For 12 titanium-doped crystals, we collect here the change in volume per atom and distance to the site's neighbours as obtained from PBE+D3(BJ) calculations carried out in the unnamed plane-wave code.

| crystal | crystal structure | defect | change in volume (%) | mean distance to neighbours (Å) |
|---|---|---|---|---|
| AlBPN | P-6m2 | Ti-doped, cell of 36 atoms | −2.674 | 1.883 |
| Al2PBrCl2 | P2/m | Ti-doped, cell of 24 atoms | 0.327 | 2.416 |
| HfNbSnS6 | P3m1 | Ti-doped, cell of 36 atoms | −1.379 | 2.445 |
| ZrHfS4 | P-3m1 | Ti-doped, cell of 54 atoms | −0.894 | 2.450 |
| HfS2 | CdI2 type | Ti-doped, cell of 27 atoms | −1.752 | 2.451 |
| NbSbS4 | P-6m2 | Ti-doped, cell of 24 atoms | 0.309 | 2.478 |
| HfSe2 | CdI2 type | Ti-doped, cell of 27 atoms | −1.514 | 2.586 |
| LuNbSe4 | P-6m2 | Ti-doped, −1% biaxial strain in the (0001) plane, cell of 24 atoms | −0.202 | 2.596 |
| Al3Tl3TeSe5 | Cm | Ti-doped, cell of 36 atoms | −0.674 | 2.600 |
| ZrHf2Te3Se3 | P3m1 | Ti-doped, cell of 36 atoms | −1.176 | 2.697 |
| Bi3SbTe3Se3 | Cm | Ti-doped, cell of 30 atoms | −1.757 | 2.747 |
| Bi3SbTe5Se | P1 | Ti-doped, cell of 30 atoms | −2.326 | 2.814 |

Of all entries, Ti-doped Al2PBrCl2 shows the largest change in volume per atom and Ti-doped AlBPN the smallest. There is no evident connection here between the distance to the site's neighbours and the change in volume per atom. For the 3 entries that contain niobium, the mean change in volume per atom comes to −0.424 %. The other entries average −1.382 %. Although the distance to the site's neighbours of Ti-doped Al2PBrCl2 (2.416 Å) is close to that of Ti-doped HfNbSnS6 (2.445 Å), the change in volume per atom is quite different: 0.327 % for Ti-doped Al2PBrCl2 against −1.379 % for Ti-doped HfNbSnS6.